### Comparing selenium-doped crystals by distance to the site's neighbours, gap between filled and empty levels and substitution energy

For 17 selenium-doped crystals we calculated the distance to the site's neighbours, gap between filled and empty levels and substitution energy with PBEsol in the unnamed code, and the results are in the table below.

```
crystal     crystal structure                                                               defect  mean distance to neighbours (Å)  gap between filled and empty levels (eV)  substitution energy (eV)
HgTe              zinc blende                                           Se-doped, cell of 32 atoms                             2.96                                     0.000                      1.47
PbClF                    Pmmn    Se-doped, −2% biaxial strain in the (100) plane, cell of 24 atoms                             2.80                                     0.000                      5.44
La2O3                   P-3m1                                           Se-doped, cell of 45 atoms                             2.78                                     3.162                      4.91
Cu2ZnSnS4               I-42m                                           Se-doped, cell of 32 atoms                             2.64                                     0.131                      3.13
AgInTe2                 I-42d                                           Se-doped, cell of 32 atoms                             2.64                                     0.038                     -0.23
LiCl                     Immm  Se-doped, +1.5% biaxial strain in the (110) plane, cell of 54 atoms                             2.63                                     0.149                      3.50
MgTe                      R3m                                           Se-doped, cell of 42 atoms                             2.61                                     2.324                     -0.69
Ga4SnSb2Te              I-42m                                           Se-doped, cell of 32 atoms                             2.60                                     0.056                     -0.27
NbP                    I4_1md                                           Se-doped, cell of 36 atoms                             2.57                                     0.000                      0.48
ZnSnP2                  I-42d                                           Se-doped, cell of 40 atoms                             2.54                                     0.796                      2.14
Cu2HgSiTe4              I-42m                                           Se-doped, cell of 32 atoms                             2.48                                     0.000                     -0.29
Sr3Si2Sb4                C2/c                                           Se-doped, cell of 36 atoms                             2.41                                     0.000                     -1.19
AuBr                        –                                    Se-doped, sheet, cell of 36 atoms                             2.38                                     0.000                      0.98
ZnO                 rock salt                                           Se-doped, cell of 54 atoms                             2.36                                     0.499                      4.04
TiAl2O5                  Cmcm                                           Se-doped, cell of 48 atoms                             2.35                                     1.943                      5.83
Cs2PtIBr3                Amm2                                           Se-doped, cell of 28 atoms                             2.34                                     0.090                      1.61
ZnAl2O4                spinel                                           Se-doped, cell of 56 atoms                             2.16                                     0.000                      9.58
```

For these crystals, knowing the substitution energy tells you little about the distance to the site's neighbours. In terms of distance to the site's neighbours, Se-doped ZnAl2O4 sits at the low end with 2.16 Å and Se-doped HgTe at the high end with 2.96 Å.